## Volume per atom and formation energy of crystals of space group P-6m2

Here are 13 crystals of space group P-6m2 together with their volume per atom and formation energy. These values are calculated, not measured: the method is PBE+D3(BJ), and the program is GPAW. The mean atomic mass listed here follows from the formula and does not depend on the calculations.

```
crystal	volume per atom (Å³)	formation energy (eV/atom)	mean atomic mass (u)
IrWO4	11.9	-0.77	73.34
V2ReWS8	16.7	-0.85	60.70
ReWS4	17.1	-0.67	83.05
PtW3S8	17.6	-0.66	83.59
NbAsS4	19.1	-0.50	49.34
TaAsBr	20.5	-0.30	111.93
TaTeS	21.4	-0.72	113.54
ReTeSe	21.4	0.06	130.93
WTeSe	21.8	-0.30	130.14
Cu2PI	22.1	0.27	71.24
ReSnSe4	22.2	-0.06	103.47
ReSnTe2S2	22.7	-0.09	104.04
ScVTe4	26.0	-0.52	101.05
```

Reading down the formation energy column, Cu2PI has the highest value at 0.27 eV/atom, and V2ReWS8 has the lowest at −0.85 eV/atom. Now compare volume per atom with formation energy. On the whole, the crystals with a larger volume per atom are also the ones whose formation energy is higher. A departure from this is found for ScVTe4 and ReTeSe. Although the volume per atom of ScVTe4 is larger (26.0 Å³ versus 21.4 Å³), its formation energy is lower (−0.52 eV/atom versus 0.06 eV/atom). A useful pair to look at is WTeSe and Cu2PI. With a volume per atom of 21.8 Å³ and 22.1 Å³ they are close, yet the formation energy is −0.30 eV/atom for WTeSe and 0.27 eV/atom for Cu2PI.